### Films with (110) faces that contain selenium and their band gap, ionisation energy and mean nearest-neighbour distance

The table lists 9 films with (110) faces that contain selenium. For each crystal it gives the band gap, ionisation energy and mean nearest-neighbour distance. All values were calculated with PBEsol in GPAW.

| crystal | crystal structure | film | band gap (eV) | ionisation energy (eV) | mean nearest-neighbour distance (Å) |
|---|---|---|---|---|---|
| CaSe(110) | rock salt | 12.5 Å | 1.7 | 4.406 | 2.87 |
| Sn4Pb2Te3Se3(110) | P2/m | 7.6 Å | 0.5 | 4.858 | 2.82 |
| Rb2Se3(110) | Cmc2_1 | 6.2 Å | 1.3 | 3.965 | 2.77 |
| Cd3SeS2(110) | Cmc2_1 | 12.6 Å | 1.5 | 5.958 | 2.50 |
| GeSnSeS(110) | Pmc2_1 | 8.8 Å | 0.9 | 4.937 | 2.49 |
| LiAsSe2(110) | C2/m | 16.3 Å | 0.3 | 5.032 | 2.47 |
| InCuSe2(110) | I-42d | 8.2 Å | 0.7 | 5.059 | 2.41 |
| GaCuSe2(110) | I-42d | 5.9 Å | 0.6 | 5.325 | 2.37 |
| Zn5Se3S2(110) | – | 10 Å, S at the surface | 1.8 | 5.753 | 2.34 |

CaSe(110) has the largest mean nearest-neighbour distance in the table, at 2.87 Å. Zn5Se3S2(110) has the smallest, at 2.34 Å. The ionisation energy mostly falls as the mean nearest-neighbour distance grows. A few crystals may break this pattern. Cd3SeS2(110) and InCuSe2(110) go against this tendency. Cd3SeS2(110) has the larger mean nearest-neighbour distance, 2.50 Å against 2.41 Å. Yet its ionisation energy is higher, 5.958 eV against 5.059 eV.